Crystals of three elements: density, effective electron mass, minimum direct gap and effective hole mass

The table below lists the density, effective electron mass, minimum direct gap and effective hole mass of 6 crystals of three elements. All values were calculated with PBE+D3(BJ) in VASP 6.6.1.

| crystal | structure | density (g/cm³) | electron mass (mₑ) | minimum direct gap (eV) | hole mass (mₑ) |
|---|---|---|---|---|---|
| In4SeS3 | P-3m1 | 4.859 | 0.122 | 0.7 | 0.23 |
| MoTeSe | C2/m | 7.597 | 0.510 | 0.9 | 1.45 |
| Hf5Se2S8 | P-3m1 | 6.560 | 0.543 | 1.3 | 0.31 |
| Mo2SeS3 | P-3m1 | 5.687 | 0.680 | 1.6 | 0.85 |
| BiSbBr6 | C2 | 4.841 | 0.606 | 2.3 | 2.07 |
| NaLiH2 | P4/mmm | 1.257 | 0.461 | 4.0 | 0.66 |

Of all the crystals in the table, MoTeSe has the highest density, at 7.597 g/cm³, and NaLiH2 has the lowest density, at 1.257 g/cm³. Comparing any two crystals in the table, the one with the higher density will usually have the smaller minimum direct gap. This is a general pattern rather than a rule without exceptions. Hf5Se2S8 does not follow this pattern. Its density of 6.560 g/cm³ is higher than the 4.859 g/cm³ of In4SeS3, yet its minimum direct gap, 1.3 eV, is larger than that of In4SeS3 (0.7 eV). It is instructive to compare In4SeS3 with BiSbBr6. Their density is almost the same (4.859 g/cm³ and 4.841 g/cm³), yet the minimum direct gap is 0.7 eV for In4SeS3 and 2.3 eV for BiSbBr6.